The values in the table below are the ionisation energy, minimum direct gap and electron affinity of 8 films with (001) faces, calculated with HSE06@PBE using GPAW. The crystal structures themselves had been relaxed beforehand with PBE.

| crystal | crystal structure | film | ionisation energy (eV) | minimum direct gap (eV) | electron affinity (eV) |
|---|---|---|---|---|---|
| Na2SO4(001) | Fddd | 15.6 Å | 8.4 | 6.495 | 1.876 |
| SiO2(001) | rutile | 8.1 Å | 8.3 | 4.401 | 3.869 |
| MgSiO3(001) | C2/m | 11.1 Å | 7.4 | 4.321 | 3.119 |
| HfO2(001) | rutile | 19.4 Å | 6.9 | 5.253 | 1.656 |
| Hf5Se2O8(001) | – | 13 Å, Se at the surface | 6.8 | 3.363 | 3.441 |
| ZnO(001) | rock salt | 4.3 Å | 6.6 | 3.540 | 4.245 |
| Si(001) | diamond | 4.1 Å, H-capped | 6.2 | 3.386 | 3.080 |
| KNa2AuO2(001) | Pnnm | 5.9 Å | 4.4 | 2.315 | 2.074 |

Of all the crystals in the table, Na2SO4(001) has the largest minimum direct gap, at 6.495 eV, while KNa2AuO2(001) has the smallest, at 2.315 eV. The minimum direct gap follows the ionisation energy fairly well, in the sense that crystals whose ionisation energy is higher mostly have a larger minimum direct gap too. SiO2(001) and HfO2(001) go against the trend. With an ionisation energy of 8.3 eV, SiO2(001) lies above HfO2(001) at 6.9 eV, while its minimum direct gap is smaller, at 4.401 eV against 5.253 eV. A similar ionisation energy does not guarantee a similar minimum direct gap: HfO2(001) and Hf5Se2O8(001) have ionisation energies of 6.9 eV and 6.8 eV but minimum direct gaps of 5.253 eV and 3.363 eV.